# Calculated defect formation energy, maximum gap near the Fermi level and maximum atomic spin moment of zinc vacancies in crystals that contain oxygen

Each row gives the defect formation energy, maximum gap near the Fermi level and maximum atomic spin moment of one of 9 zinc vacancies in crystals that contain oxygen, as calculated with PBE in VASP 6.6.1.

| crystal | crystal structure | defect | defect formation energy (eV) | max. gap near the Fermi level (eV) | max. spin moment of an atom (μB) |
|---|---|---|---|---|---|
| ZnO | Immm | Zn vacancy, −1% biaxial strain in the (110) plane, cell of 31 atoms | 1.003 | 0.9 | 0.1 |
| HfZn2SnO6 | R3 | Zn vacancy (site 2 of 2), cell of 39 atoms | 5.107 | 2.6 | 0.2 |
| Mg3ZnO4 | R-3m | Zn vacancy, cell of 31 atoms | 5.161 | 3.4 | 0.2 |
| HfZn2O4 | spinel | Zn vacancy, cell of 27 atoms | 5.292 | 2.7 | 0.1 |
| Mg2Zn5O7 | R3m | Zn vacancy (site 3 of 5), cell of 41 atoms | 5.334 | 1.0 | 0.3 |
| MgZn4CdO6 | Cm | Zn vacancy (site 3 of 4), cell of 35 atoms | 5.383 | 1.0 | 0.3 |
| MgZn5O6 | Cm | Zn vacancy (site 4 of 5), cell of 23 atoms | 5.427 | 1.2 | 0.3 |
| MgZn4O5 | Cm | Zn vacancy (site 4 of 4), cell of 29 atoms | 5.434 | 1.3 | 0.3 |
| ZnAlInO4 | R3m | Zn vacancy, cell of 48 atoms | 5.831 | 1.8 | 0.3 |

Crystals with a larger maximum atomic spin moment mostly have a higher defect formation energy as well. Compare the Zn vacancy in HfZn2SnO6 with the Zn vacancy in HfZn2O4: maximum atomic spin moment 0.2 μB against 0.1 μB, defect formation energy 5.107 eV against 5.292 eV. The maximum atomic spin moment of the Zn vacancy in HfZn2SnO6 is larger, yet its defect formation energy is lower. The highest defect formation energy in the table belongs to the Zn vacancy in ZnAlInO4 (5.831 eV), the lowest to the Zn vacancy in ZnO (1.003 eV).